Minimum direct gaps computed for crystals that contain strontium

This table lists the minimum direct gaps of 15 crystals that contain strontium, calculated with optB88-vdW in SIESTA. Prior to these calculations, all structures had been relaxed using PBEsol. Unlike the other columns, the mean atomic mass is obtained from the formula alone.

| crystal | structure | mean atomic mass (u) | minimum direct gap (eV) |
|---|---|---|---|
| Ba2SrF6 | P-3m1 | 53 | 6.733 |
| Sr2In2O5 | Ima2 | 54 | 1.129 |
| Sr3ZrHf2O9 | P4/mmm | 57 | 3.784 |
| Sr2ZrSnO6 | I4/m | 48 | 4.008 |
| SrCaZr2O6 | P4/mmm | 41 | 3.629 |
| Sr6GaN5 | P6_3/mcm | 55 | 0.479 |
| Sr6GaAs5 | P6_3/mcm | 81 | 1.131 |
| BaSr2Hf3O9 | P4/mmm | 66 | 3.953 |
| Sr2ZrPbO6 | Fm-3m | 57 | 2.697 |
| Sr4AlGa3Si4H4 | P3m1 | 44 | 1.089 |
| SrSi2 | Pnma | 48 | 0.844 |
| SrWO4 | I4_1/a | 56 | 4.297 |
| BaSrZr2O6 | Amm2 | 50 | 3.543 |
| SrCa4S5 | R-3m | 41 | 3.019 |
| Sr2ZrHfO6 | I4/m | 54 | 3.959 |

- Ba2SrF6 shows the largest minimum direct gap in the set, 6.733 eV, while Sr6GaN5 shows the smallest, 0.479 eV.
- These data do not suggest a clear dependence of the minimum direct gap on the mean atomic mass.
- A similar mean atomic mass does not imply a similar minimum direct gap: Ba2SrF6 (53 u, 6.733 eV) and Sr2In2O5 (54 u, 1.129 eV) are an example.

Users should be aware that some crystals in this set exist only on paper, and that calculations of this kind do not show whether every crystal can be made.